Table 1 gives calculated values of mean nearest-neighbour distances for 10 crystals of space group Amm2. The calculations used PBE+D3(BJ) and were run in VASP 6.6.1. Mean atomic masses are fixed by the composition. They do not depend on the calculations.

\begin{tabular}{lrr}
\hline
crystal & mean atomic mass (u) & mean nearest-neighbour distance (Å) \\
\hline
SrHfTe6 & 129.0 & 3.057 \\
AlBP2 & 24.9 & 1.987 \\
ZrHf2SiSe8 & 92.3 & 2.518 \\
Al3B3Sb2N4 & 34.4 & 1.680 \\
Na2PH2Cl & 19.1 & 2.065 \\
AgAu3O8 & 68.9 & 2.000 \\
Ga4SbAs2P & 72.7 & 2.435 \\
Cu3AgO8 & 35.5 & 1.914 \\
LaCeTe6 & 130.6 & 3.157 \\
LaLuTe6 & 134.9 & 3.104 \\
\hline
\end{tabular}

Where the mean atomic mass is higher, the mean nearest-neighbour distance is usually larger as well. Cu3AgO8 runs against this tendency when compared with Na2PH2Cl. Its mean atomic mass is higher, with 35.5 u as opposed to 19.1 u. Its mean nearest-neighbour distance, however, is smaller, with 1.914 Å as opposed to 2.065 Å. Of the crystals listed, LaCeTe6 has the largest mean nearest-neighbour distance, at 3.157 Å. The smallest mean nearest-neighbour distance belongs to Al3B3Sb2N4, at 1.680 Å.